We look at 12 oxygen-doped crystals that contain nitrogen in this table. The columns hold the maximum gap near the Fermi level, distance to the site's neighbours and change in volume per atom. Every value was calculated with Quantum ESPRESSO 7.5 using PBEsol.

| crystal | crystal structure | defect | max. gap near the Fermi level (eV) | mean distance to neighbours (Å) | change in volume (%) |
|---|---|---|---|---|---|
| YSc2InN4 | Pmmm | O-doped, cell of 32 atoms | 0.7 | 2.36 | -0.30 |
| Sc3InN4 | R-3m | O-doped, cell of 32 atoms | 0.6 | 2.31 | -0.14 |
| Sc2AlInN4 | I4/mmm | O-doped, cell of 32 atoms | 0.7 | 2.27 | 0.01 |
| Sc3AlN4 | Pmmm | O-doped, +0.75% biaxial strain in the (100) plane, cell of 32 atoms | 0.4 | 2.24 | -0.33 |
| Sc2AlN3 | P-3m1 | O-doped, cell of 24 atoms | 0.4 | 2.20 | -0.38 |
| GaAl3N4 | Pm-3m | O-doped, cell of 32 atoms | 1.7 | 2.12 | 1.76 |
| Ga3InN4 | P3m1 | O-doped, cell of 32 atoms | 0.6 | 2.10 | 0.31 |
| GaAlN2 | P-4m2 | O-doped, cell of 32 atoms | 2.4 | 1.99 | 0.89 |
| AlN | wurtzite | O-doped, cell of 36 atoms | 3.6 | 1.95 | 0.89 |
| AlBPN | R3m | O-doped, cell of 28 atoms | 0.5 | 1.74 | -0.14 |
| P3N5 | Imm2 | O-doped, cell of 32 atoms | 2.3 | 1.63 | 0.47 |
| Al3B5N8 | Cm | O-doped, cell of 32 atoms | 2.0 | 1.62 | 0.92 |

Start with the extremes. O-doped GaAl3N4 has the largest change in volume per atom in the table, at 1.76 %. O-doped Sc2AlN3 has the smallest, at -0.38 %. There is a trend here. As the maximum gap near the Fermi level goes up, the change in volume per atom tends to go up too. Expect some exceptions. Not every pair follows the trend. For O-doped GaAlN2 the maximum gap near the Fermi level is 2.4 eV and the change in volume per atom is 0.89 %. For O-doped GaAl3N4 they are 1.7 eV and 1.76 %. So O-doped GaAlN2 has the larger maximum gap near the Fermi level, but its change in volume per atom is smaller.